The table lists the net spin moment per atom, degree of spin polarisation near the Fermi level and density of states near the Fermi level of 11 crystals of space group Pmmm, calculated with revPBE in FLEUR. Before these calculations, the structures had been relaxed using PBEsol.

```json
[
  {"crystal": "CoNiPtRu", "net moment per atom (μB)": 0.700, "degree of spin polarisation (%)": 5.97, "DOS within 0.2 eV of the Fermi level (states/eV per atom)": 1.5},
  {"crystal": "Fe2NiPt", "net moment per atom (μB)": 1.599, "degree of spin polarisation (%)": 42.48, "DOS within 0.2 eV of the Fermi level (states/eV per atom)": 0.6},
  {"crystal": "MnFeCoPd", "net moment per atom (μB)": 1.615, "degree of spin polarisation (%)": 1.04, "DOS within 0.2 eV of the Fermi level (states/eV per atom)": 1.5},
  {"crystal": "FeCoPt2", "net moment per atom (μB)": 1.389, "degree of spin polarisation (%)": 58.90, "DOS within 0.2 eV of the Fermi level (states/eV per atom)": 1.0},
  {"crystal": "MnCoCuPt", "net moment per atom (μB)": 1.316, "degree of spin polarisation (%)": 5.58, "DOS within 0.2 eV of the Fermi level (states/eV per atom)": 1.0},
  {"crystal": "FeNiPdPt", "net moment per atom (μB)": 1.172, "degree of spin polarisation (%)": 54.50, "DOS within 0.2 eV of the Fermi level (states/eV per atom)": 0.8},
  {"crystal": "FeCoNi2", "net moment per atom (μB)": 1.409, "degree of spin polarisation (%)": 61.94, "DOS within 0.2 eV of the Fermi level (states/eV per atom)": 0.8},
  {"crystal": "FeCoPd2", "net moment per atom (μB)": 1.386, "degree of spin polarisation (%)": 70.69, "DOS within 0.2 eV of the Fermi level (states/eV per atom)": 0.9},
  {"crystal": "Fe2CoPt", "net moment per atom (μB)": 1.819, "degree of spin polarisation (%)": 57.08, "DOS within 0.2 eV of the Fermi level (states/eV per atom)": 1.0},
  {"crystal": "MnCoPdPt", "net moment per atom (μB)": 1.422, "degree of spin polarisation (%)": 23.02, "DOS within 0.2 eV of the Fermi level (states/eV per atom)": 1.1},
  {"crystal": "MnFeNiPt", "net moment per atom (μB)": 1.435, "degree of spin polarisation (%)": 24.49, "DOS within 0.2 eV of the Fermi level (states/eV per atom)": 1.1}
]
```

The degree of spin polarisation near the Fermi level ranges from 1.04 % for MnFeCoPd to 70.69 % for FeCoPd2. Where the density of states near the Fermi level is higher, the degree of spin polarisation near the Fermi level is usually lower. Take FeCoPt2 and Fe2NiPt. The density of states near the Fermi level of FeCoPt2 is higher, 1.0 states/eV per atom against 0.6 states/eV per atom, but its degree of spin polarisation near the Fermi level, 58.90 %, is higher than that of Fe2NiPt, 42.48 %. The tendency is also broken by MnFeNiPt and MnCoCuPt, since the higher density of states near the Fermi level belongs to MnFeNiPt (1.1 states/eV per atom, against 1.0 states/eV per atom for MnCoCuPt) while MnFeNiPt has the higher degree of spin polarisation near the Fermi level (24.49 %, against 5.58 %). Moving down the group in the series FeCoNi2 61.94 %, FeCoPd2 70.69 %, FeCoPt2 58.90 % alters the degree of spin polarisation near the Fermi level without a consistent rise or fall.